Distance to the site's neighbours, maximum gap near the Fermi level and change in volume per atom for a set of silver-doped crystals

The distance to the site's neighbours, maximum gap near the Fermi level and change in volume per atom listed here for 13 silver-doped crystals are calculated values (r2SCAN, the unnamed code).

```
crystal      crystal structure                      defect  mean distance to neighbours (Å)  max. gap near the Fermi level (eV)  change in volume (%)
LaYCuAuO4                P-6m2  Ag-doped, cell of 48 atoms                            2.009                                2.71                   0.6
ZnAl2O4                 spinel  Ag-doped, cell of 56 atoms                            2.093                                3.79                   1.4
Mg3Zn5O8                    Cm  Ag-doped, cell of 32 atoms                            2.208                                1.36                   1.9
ZnWO4                     P2/c  Ag-doped, cell of 24 atoms                            2.222                                1.86                   3.7
Li2AlGaO4               C222_1  Ag-doped, cell of 32 atoms                            2.301                                2.99                   3.7
CuBS2                    I-42d  Ag-doped, cell of 40 atoms                            2.427                                1.97                   1.5
ZnS                   wurtzite  Ag-doped, cell of 36 atoms                            2.477                                2.50                   0.8
Zn3P2                 P4_2/nmc  Ag-doped, cell of 40 atoms                            2.488                                0.58                   0.3
BaCuSi2P3               P2_1/m  Ag-doped, cell of 42 atoms                            2.498                                0.87                   1.0
BaYCuS3                   Cmcm  Ag-doped, cell of 36 atoms                            2.526                                1.47                   1.0
Mg2InCuS4                I-42m  Ag-doped, cell of 32 atoms                            2.532                                1.56                   1.8
ZnCd2Te3                  Imm2  Ag-doped, cell of 30 atoms                            2.770                                1.22                  −0.9
Sn2Pb4Te5Se               P3m1  Ag-doped, cell of 36 atoms                            3.119                                0.76                  −2.6
```

Sorting by maximum gap near the Fermi level roughly reverses the order by distance to the site's neighbours, with smaller distances to the site's neighbours mostly among crystals of larger maximum gap near the Fermi level. An exception: Ag-doped ZnS has a larger maximum gap near the Fermi level than Ag-doped Mg3Zn5O8 (2.50 eV against 1.36 eV), yet its distance to the site's neighbours is larger (2.477 Å against 2.208 Å). No crystal in the table exceeds Ag-doped Sn2Pb4Te5Se in distance to the site's neighbours (3.119 Å), and none falls below Ag-doped LaYCuAuO4 (2.009 Å).